Below are 11 crystals that contain titanium. The volume per atom and maximum zone-centre phonon frequency without LO shift shown for them are PET-OMat-S results from UPET.

<table>
<tr><th>crystal</th><th>volume per atom (Å³)</th><th>max. phonon at Γ, no LO shift (cm⁻¹)</th></tr>
<tr><td>NaTiS2 (R-3m)</td><td>18.494</td><td>355.59</td></tr>
<tr><td>Ti2Co (antifluorite)</td><td>16.167</td><td>269.65</td></tr>
<tr><td>TiAl4Mo (Amm2)</td><td>15.534</td><td>352.74</td></tr>
<tr><td>TiRe (Cmmm)</td><td>15.300</td><td>253.87</td></tr>
<tr><td>HfTi2VSi4 (Pmmm)</td><td>15.021</td><td>394.12</td></tr>
<tr><td>Ti2V2PdSi3 (Pmmm)</td><td>13.897</td><td>390.07</td></tr>
<tr><td>TiC (zinc blende)</td><td>13.277</td><td>554.15</td></tr>
<tr><td>HfTi2WO8 (C222)</td><td>12.928</td><td>817.59</td></tr>
<tr><td>TiNi4W (F-43m)</td><td>12.344</td><td>414.34</td></tr>
<tr><td>HfTi2WO8 (Cmm2)</td><td>11.643</td><td>749.49</td></tr>
<tr><td>TiNbCrN3 (Imm2)</td><td>9.879</td><td>575.41</td></tr>
</table>

The volume per atom and the maximum zone-centre phonon frequency without LO shift tend to go opposite ways. A larger volume per atom usually comes with a lower maximum zone-centre phonon frequency without LO shift. There can be exceptions. Not every pair follows this. For NaTiS2, the volume per atom is 18.494 Å³, above the 15.300 Å³ of TiRe. But the maximum zone-centre phonon frequency without LO shift of NaTiS2 is 355.59 cm⁻¹, which is higher than the 253.87 cm⁻¹ of TiRe. NaTiS2 has the largest volume per atom here, 18.494 Å³. TiNbCrN3 has the smallest, 9.879 Å³. Group the crystals. The 3 that contain tungsten have a mean volume per atom of 12.305 Å³. The remaining ones have a mean of 14.696 Å³.